The table below holds calculated values of distance to the site's neighbours and substitution energy for 15 point defects in crystals that contain tantalum. All of them come from PET-OMat-S runs in UPET.

| crystal | crystal structure | defect | mean distance to neighbours (Å) | substitution energy (eV) |
|---|---|---|---|---|
| TaMoN2 | P-6 | V-doped, cell of 36 atoms | 2.1204 | -1.5 |
| Sr6TaO8 | Fm-3m | Pb-doped, cell of 30 atoms | 2.8214 | 2.5 |
| ZrTaNb2N4 | P3m1 | Sb-doped, cell of 32 atoms | 2.3710 | 5.7 |
| TaNb2N3 | P-6m2 | W-doped, cell of 24 atoms | 2.2102 | 1.6 |
| TaCu3S4 | P-43m | Se-doped, cell of 32 atoms | 2.4829 | 0.2 |
| TaRe | Cmmm | Ag-doped, cell of 32 atoms | 2.8368 | 1.7 |
| Hf2Ta3NbN6 | P-6m2 | Sb-doped, cell of 48 atoms | 2.3607 | 5.8 |
| Ta4SeS | – | Cl-doped, sheet, cell of 24 atoms | 3.1055 | 0.8 |
| TaNbCo4 | F-43m | Mn-doped, cell of 24 atoms | 2.3630 | -0.1 |
| HfTa2C3 | P-3m1 | W-doped, cell of 24 atoms | 2.2358 | 1.7 |
| ScTaO4 | P2/c | Re-doped, cell of 24 atoms | 1.9922 | 6.0 |
| Ta2VB6 | R-3m | Nb-doped, cell of 36 atoms | 2.4444 | 0.0 |
| ScTaFe2 | Heusler | Ni-doped, cell of 32 atoms | 2.6777 | 0.0 |
| TaPd3 | I4/mmm | Ti-doped, cell of 36 atoms | 2.8049 | -0.7 |
| TaNb2C3 | P-3m1 | W-doped, cell of 24 atoms | 2.2185 | 1.5 |

The table reveals no clear link between the substitution energy and the distance to the site's neighbours.